Given: the mean nearest-neighbour distance, density and formation energy of 7 crystals of four elements, as calculated with r2SCAN in VASP 6.6.1.

| crystal | structure | mean nearest-neighbour distance (Å) | density (g/cm³) | formation energy (eV/atom) |
|---|---|---|---|---|
| LaYAl2O6 | R32 | 1.99 | 5.959 | −3.66 |
| BaSr3Ni4O8 | Imm2 | 2.05 | 5.507 | −2.10 |
| BaTaNO2 | P4mm | 2.13 | 8.467 | −2.65 |
| CoNi2Ru2Si10 | R3m | 2.32 | 5.375 | −0.35 |
| NiPdSiGe | Pmm2 | 2.37 | 8.103 | −0.28 |
| HfTiMo2S8 | C2/m | 2.43 | 4.795 | −1.10 |
| In5Ag4AuSn2 | Cm | 2.90 | 8.896 | 0.01 |

Where the formation energy is higher, the mean nearest-neighbour distance tends to be larger as well. BaSr3Ni4O8 and BaTaNO2 go against it. Although the formation energy of BaSr3Ni4O8 (−2.10 eV/atom) is higher than that of BaTaNO2 (−2.65 eV/atom), its mean nearest-neighbour distance (2.05 Å) is smaller than the 2.13 Å of BaTaNO2. Those that contain oxygen, 3 in all, average −2.80 eV/atom in formation energy. The remaining crystals average −0.43 eV/atom. The formation energy ranges from −3.66 eV/atom for LaYAl2O6 to 0.01 eV/atom for In5Ag4AuSn2.